Computed net spin moment per atom and work function across films that contain iron

Here we collect 8 films that contain iron and their net spin moment per atom and work function. Every value was calculated with r2SCAN, using the unnamed code.

| crystal | crystal structure | film | net moment per atom (μB) | work function (eV) |
|---|---|---|---|---|
| Al5Fe3(110) | P4/mmm | 4.1 Å | 0.77 | 4.4 |
| Fe2Co3(0001) | – | 10 Å, Fe at the surface | 2.20 | 5.1 |
| Fe3Co5Pd2(110) | – | 10 Å, Pd at the surface | 1.85 | 4.9 |
| ZrFe6Ge4(0001) | R-3m | 6.6 Å | 1.55 | 5.1 |
| FeCo4Ni4(001) | I4/mmm | 5.2 Å | 1.53 | 4.6 |
| AlIn2Fe4(001) | – | 10 Å, In at the surface | 1.40 | 4.0 |
| FeNi3(311) | Cu3Au type | 5.3 Å | 1.36 | 4.4 |
| FeCo(110) | CsCl type | 12.1 Å | 2.38 | 4.9 |

The mean work function is 4.9 eV for the 4 crystals that contain cobalt and 4.5 eV for all other crystals in the table. There is a rough trend that the work function is larger where the net spin moment per atom is larger. FeCo(110) and ZrFe6Ge4(0001) go the other way. Although the net spin moment per atom of FeCo(110) (2.38 μB) is larger than that of ZrFe6Ge4(0001) (1.55 μB), the work function of FeCo(110) (4.9 eV) is smaller than that of ZrFe6Ge4(0001) (5.1 eV).